Calculated values of the density of states near the Fermi level, surface energy, work function and mean nearest-neighbour distance are reported here for 7 films with (010) faces. All calculations were carried out in the unnamed plane-wave code at the PBEsol level.

```json
[
  {"crystal": "NiPtGe(010)", "crystal structure": "Pmmn", "film": "11.0 Å", "DOS within 0.2 eV of the Fermi level (states/eV per atom)": 0.6, "surface energy (J/m²)": 1.8, "work function (eV)": 5.0, "mean nearest-neighbour distance (Å)": 2.374},
  {"crystal": "HfVO4(010)", "crystal structure": "Cmmm", "film": "9.9 Å", "DOS within 0.2 eV of the Fermi level (states/eV per atom)": 0.4, "surface energy (J/m²)": 0.7, "work function (eV)": 4.9, "mean nearest-neighbour distance (Å)": 1.934},
  {"crystal": "LiAuAsCl(010)", "crystal structure": "Pmmn", "film": "14.3 Å", "DOS within 0.2 eV of the Fermi level (states/eV per atom)": 0.2, "surface energy (J/m²)": 0.5, "work function (eV)": 4.9, "mean nearest-neighbour distance (Å)": 2.463},
  {"crystal": "W3Si4Ge2(010)", "crystal structure": "C2/m", "film": "9.2 Å", "DOS within 0.2 eV of the Fermi level (states/eV per atom)": 0.5, "surface energy (J/m²)": 2.3, "work function (eV)": 4.5, "mean nearest-neighbour distance (Å)": 2.545},
  {"crystal": "Ni3Sn3Bi(010)", "crystal structure": "Cm", "film": "4.1 Å", "DOS within 0.2 eV of the Fermi level (states/eV per atom)": 0.7, "surface energy (J/m²)": 1.0, "work function (eV)": 4.4, "mean nearest-neighbour distance (Å)": 2.524},
  {"crystal": "Li2Ga(010)", "crystal structure": "Cmcm", "film": "14.0 Å", "DOS within 0.2 eV of the Fermi level (states/eV per atom)": 0.4, "surface energy (J/m²)": 1.3, "work function (eV)": 3.7, "mean nearest-neighbour distance (Å)": 2.670},
  {"crystal": "Sr2LiGe3(010)", "crystal structure": "Pnnm", "film": "5.9 Å", "DOS within 0.2 eV of the Fermi level (states/eV per atom)": 0.2, "surface energy (J/m²)": 0.4, "work function (eV)": 2.5, "mean nearest-neighbour distance (Å)": 2.780}
]
```

The highest surface energy in the table is found for W3Si4Ge2(010) (2.3 J/m²), the lowest for Sr2LiGe3(010) (0.4 J/m²). Crystals with a higher density of states near the Fermi level tend to have a higher surface energy as well. Against the trend, a higher density of states near the Fermi level is found for Ni3Sn3Bi(010) than for W3Si4Ge2(010) (0.7 states/eV per atom and 0.5 states/eV per atom), whereas the surface energy of Ni3Sn3Bi(010) is lower: 1.0 J/m², compared with 2.3 J/m². The mean surface energy is 0.7 J/m² for the 3 crystals that contain lithium and 1.4 J/m² for all others.